**Young's modulus, transverse speed of sound and elastic constant C33 calculated for crystals that contain vanadium**

The Young's modulus, transverse speed of sound and elastic constant C33 shown here were obtained from PET-OMAD-S calculations in UPET 0.3.1 for 9 crystals that contain vanadium.

| crystal | structure | Young's modulus (GPa) | transverse speed of sound (km/s) | C33 (GPa) |
|---|---|---|---|---|
| VSe | WC type | 231.51 | 3.587 | 329 |
| VWPC | R3m | 215.46 | 2.872 | 345 |
| V2Ru3Ge2 | R3m | 236.31 | 3.125 | 346 |
| VPd | P4/mmm | 296.53 | 3.496 | 370 |
| Hf2Ti2VN5 | R-3m | 378.02 | 3.958 | 407 |
| Nb2VCN2 | P3m1 | 291.20 | 3.783 | 430 |
| VWN | P4/nmm | 352.49 | 3.263 | 514 |
| Ti2VC3 | I4/mmm | 397.99 | 5.494 | 544 |
| V2WN3 | P-62c | 553.97 | 4.728 | 764 |

When the crystals were compared, those with a higher Young's modulus mostly also had a higher elastic constant C33. The trend was broken by VSe and VWPC: although the Young's modulus of VSe (231.51 GPa) was higher than that of VWPC (215.46 GPa), its elastic constant C33 (329 GPa) was lower than that of VWPC (345 GPa). Of all the crystals in the table, V2WN3 had the highest Young's modulus (553.97 GPa), and VWPC had the lowest Young's modulus (215.46 GPa). The 4 crystals that contain nitrogen had a mean Young's modulus of 393.92 GPa, while the mean for the remaining crystals was 275.56 GPa.